The table below lists the minimum direct gaps of 8 crystals of space group C222_1, calculated with SCAN in VASP 6.6.1. The calculations were performed on crystal structures that had first been relaxed with r2SCAN. The column for the mean atomic mass is derived from the formula of each crystal rather than from the calculations.

\begin{tabular}{lrr}
\hline
crystal & mean atomic mass (u) & minimum direct gap (eV) \\
\hline
AlPO4 & 20.3 & 6.23 \\
SiGeO4 & 27.5 & 5.11 \\
AlGa2AsP2 & 50.5 & 1.74 \\
AlGa2AsN2 & 44.9 & 1.24 \\
K4ZnBi2 & 91.4 & 0.68 \\
AlGa2Sb2As & 80.8 & 0.50 \\
SiO2 & 20.0 & 6.24 \\
SnPbF4 & 67.0 & 3.47 \\
\hline
\end{tabular}

Among these crystals, the minimum direct gap is largest for SiO2 (6.24 eV) and smallest for AlGa2Sb2As (0.50 eV). On the whole, the mean atomic mass is lower where the minimum direct gap is larger. The tendency does not hold for SnPbF4 and AlGa2AsN2. The minimum direct gap is 3.47 eV for SnPbF4 and 1.24 eV for AlGa2AsN2, but the mean atomic mass of SnPbF4, 67.0 u, is higher than the 44.9 u of AlGa2AsN2. Separating the 3 crystals that contain oxygen from the remainder gives mean values of the minimum direct gap of 5.86 eV and 1.53 eV, respectively.